### Density, band gap and lattice parameter a of crystals with the wurtzite structure

Below are density, band gap and lattice parameter a of 17 crystals with the wurtzite structure. None of the values is measured. They were computed in VASP 6.6.1 with PW91.

| crystal | density (g/cm³) | band gap (eV) | a (Å) |
|---|---|---|---|
| BN | 3.5 | 5.25 | 2.55 |
| CuCl | 4.1 | 0.59 | 3.82 |
| WP | 10.8 | 0.00 | 3.05 |
| NbN | 6.6 | 0.00 | 3.21 |
| InAs | 5.3 | 0.00 | 4.37 |
| ZnS | 4.0 | 2.07 | 3.85 |
| GaN | 5.9 | 1.73 | 3.22 |
| ZnSe | 5.1 | 1.17 | 4.05 |
| AlN | 3.2 | 4.10 | 3.13 |
| ZnO | 5.5 | 0.75 | 3.28 |
| AlAs | 3.6 | 1.69 | 4.04 |
| TaN | 12.3 | 0.00 | 3.16 |
| InP | 4.6 | 0.48 | 4.20 |
| ZnTe | 5.4 | 1.10 | 4.36 |
| InSb | 5.4 | 0.00 | 4.68 |
| InN | 6.7 | 0.00 | 3.58 |
| GaAs | 5.1 | 0.16 | 4.05 |

The trend is negative. A higher density usually comes with a smaller band gap. Not every pair fits. For GaN, the density is 5.9 g/cm³, higher than the 4.6 g/cm³ of InP. Its band gap of 1.73 eV is larger than the 0.48 eV of InP.